**Table of minimum direct gap, ionisation energy and electron affinity for films with (11-20) faces that contain oxygen**

Below are the minimum direct gap, ionisation energy and electron affinity of 15 films with (11-20) faces that contain oxygen, all calculated with PBEsol using Quantum ESPRESSO.

```
crystal              crystal structure                    film  minimum direct gap (eV)  ionisation energy (eV)  electron affinity (eV)
MgHgO2(11-20)                     P3m1                   6.7 Å                    1.596                    6.26                   4.665
AlInCu2O4(11-20)                  R-3m                   4.6 Å                    0.421                    4.58                   4.176
Li2TaNbO6(11-20)                   R-3                  10.3 Å                    3.152                    7.03                   3.881
AlAuO2(11-20)                     R-3m                   7.2 Å                    0.673                    4.61                   3.939
BeO(11-20)                    wurtzite                  13.5 Å                    6.083                    7.37                   1.285
GaCuO2(11-20)                 P6_3/mmc                   5.9 Å                    0.799                    4.91                   4.116
GaAgO2(11-20)                     P3m1                   9.4 Å                    0.386                    5.96                   5.667
CdO(11-20)                    wurtzite                   9.1 Å                    0.564                    5.92                   5.363
AlCuO2(11-20)                 P6_3/mmc                   4.3 Å                    1.354                    4.60                   3.273
TaCuO3(11-20)                     R-3c                  10.3 Å                    1.292                    5.77                   4.497
SrBi2O6(11-20)                   P-31m                   5.6 Å                    0.857                    7.11                   6.250
LaOF(11-20)                       R-3m                   6.0 Å                    3.438                    4.56                   1.152
Y2O3(11-20)                      P-3m1                   3.6 Å                    3.155                    4.60                   1.751
Mg5Zn3Sn2O10(11-20)                  –  8 Å, Sn at the surface                    2.611                    5.12                   2.691
YCuO2(11-20)                      R-3m                   5.3 Å                    1.938                    3.52                   1.855
```

Where the minimum direct gap is larger, the electron affinity is mostly smaller. MgHgO2(11-20) does not follow this: its minimum direct gap is larger than that of AlAuO2(11-20) (1.596 eV against 0.673 eV), yet its electron affinity is larger (4.665 eV against 3.939 eV). The electron affinity is largest for SrBi2O6(11-20) (6.250 eV) and smallest for LaOF(11-20) (1.152 eV).